Films with (001) faces, density of states near the Fermi level and mean nearest-neighbour distance

Below are density of states near the Fermi level and mean nearest-neighbour distance for 15 films with (001) faces. The values were computed with LDA, using SIESTA 5.4.2.

| crystal | crystal structure | film | DOS within 0.2 eV of the Fermi level (states/eV per atom) | mean nearest-neighbour distance (Å) |
|---|---|---|---|---|
| CuAg(001) | – | 9 Å, Ag at the surface | 0.27 | 2.5283 |
| Mg2Al3Cu2Ge(001) | – | 14 Å, Ge at the surface | 0.30 | 2.4980 |
| Ni3PtSi4(001) | – | 11 Å, Pt at the surface | 0.31 | 2.2695 |
| TaC(001) | rock salt | 17.9 Å | 0.32 | 2.1722 |
| CoNi3Si4(001) | – | 11 Å, Co at the surface | 0.34 | 2.2369 |
| Sr2CrO4(001) | I4/mmm | 6.3 Å | 0.39 | 2.0878 |
| PdBiSb(001) | P-1 | 12.6 Å | 0.49 | 2.7498 |
| Nb3Mo2B5(001) | – | 8 Å, Mo at the surface | 0.57 | 2.0409 |
| WMo2(001) | Fmmm | 20.0 Å | 0.69 | 2.6749 |
| Ni3TeS2(001) | – | 14 Å, Te at the surface | 0.70 | 2.2813 |
| TiGe2(001) | – | 11 Å, Ti at the surface | 0.73 | 2.5968 |
| IrO2(001) | rutile | 8.0 Å | 0.84 | 1.9031 |
| Co3TeSe3(001) | – | 11 Å, Te at the surface | 0.93 | 2.3126 |
| ZrNi(001) | – | 8 Å, Ni at the surface | 0.96 | 2.4939 |
| Fe4Co(001) | I4/mmm | 7.0 Å | 1.22 | 2.3805 |

Density of states near the Fermi level: maximum 1.22 states/eV per atom (Fe4Co(001)), minimum 0.27 states/eV per atom (CuAg(001)). The data show no clear dependence of density of states near the Fermi level on mean nearest-neighbour distance. Ni3PtSi4(001) and Ni3TeS2(001) have nearly the same mean nearest-neighbour distance (2.2695 Å and 2.2813 Å) but clearly different densities of states near the Fermi level (0.31 states/eV per atom and 0.70 states/eV per atom).